# Calculated bulk modulus, shear modulus and density, crystals of space group C2/c

For 9 crystals of space group C2/c, the bulk modulus, shear modulus and density were calculated with PET-OMat-S in UPET and collected in the table below. The mean atomic mass in the table was not a result of the calculations but followed from the formula.

| crystal | bulk modulus (GPa) | mean atomic mass (u) | shear modulus (GPa) | density (g/cm³) |
|---|---|---|---|---|
| Sc2Al2InN5 | 203.2 | 32.87 | 129.31 | 5.113 |
| Li5HfP3 | 46.2 | 34.01 | 31.62 | 3.212 |
| Sc3AlInN5 | 197.3 | 34.67 | 124.64 | 5.127 |
| TaNb2C3 | 294.6 | 67.13 | 163.31 | 9.807 |
| PtP2 | 125.7 | 85.68 | 66.40 | 8.297 |
| KFeTe2 | 13.6 | 87.54 | 5.20 | 4.386 |
| RbFeTe2 | 12.4 | 99.13 | 5.31 | 4.607 |
| CsFeTe2 | 9.6 | 110.99 | 3.87 | 4.693 |
| Pd3Ir | 194.9 | 127.87 | 70.75 | 14.158 |

The bulk modulus was highest for TaNb2C3 and lowest for CsFeTe2, with values of 294.6 GPa and 9.6 GPa. A higher bulk modulus tended to go with a higher shear modulus in this table. Not every pair followed it. KFeTe2 had a higher bulk modulus than RbFeTe2 (13.6 GPa against 12.4 GPa), but a shear modulus of 5.20 GPa, which was lower than the 5.31 GPa of RbFeTe2. For the series KFeTe2 13.6 GPa, RbFeTe2 12.4 GPa, CsFeTe2 9.6 GPa, where one element was replaced by the next heavier one in its group each time, the bulk modulus fell throughout. The 3 crystals that contain iron had a mean bulk modulus of 11.9 GPa, the others one of 177.0 GPa.